### Summary of formation energy, density and mean nearest-neighbour distance for crystals that contain thorium

The table below gives the calculated formation energy, density and mean nearest-neighbour distance of 8 crystals that contain thorium, obtained with SevenNet-0 in SevenNet 0.13.0.

| crystal | structure | formation energy (eV/atom) | density (g/cm³) | mean nearest-neighbour distance (Å) |
|---|---|---|---|---|
| ThHf2O6 | P-31m | -3.63 | 8.9 | 2.1216 |
| ThTi2O6 | C2/m | -3.37 | 5.9 | 1.9527 |
| ThTi2O6 | C2/c | -3.37 | 6.3 | 1.9714 |
| ThNaCuS3 | Cmcm | -1.40 | 5.0 | 2.5188 |
| ThPt3 | Cu3Au type | -1.07 | 17.8 | 2.9990 |
| ThSiTe | I4/mmm | -0.92 | 8.0 | 3.0602 |
| ThIr2 | cubic Laves | -0.85 | 17.8 | 2.8847 |
| ThSn3 | Cu3Au type | -0.46 | 9.1 | 3.3655 |

- In most cases a crystal with a higher formation energy also has a larger mean nearest-neighbour distance.
- The tendency does not hold for ThTi2O6 (C2/m) against ThHf2O6: the formation energy is higher for ThTi2O6 (C2/m) (-3.37 eV/atom against -3.63 eV/atom), whereas its mean nearest-neighbour distance is smaller (1.9527 Å against 2.1216 Å).
- At the top end, ThSn3 reaches a mean nearest-neighbour distance of 3.3655 Å, and at the bottom end ThTi2O6 (C2/m) has 1.9527 Å.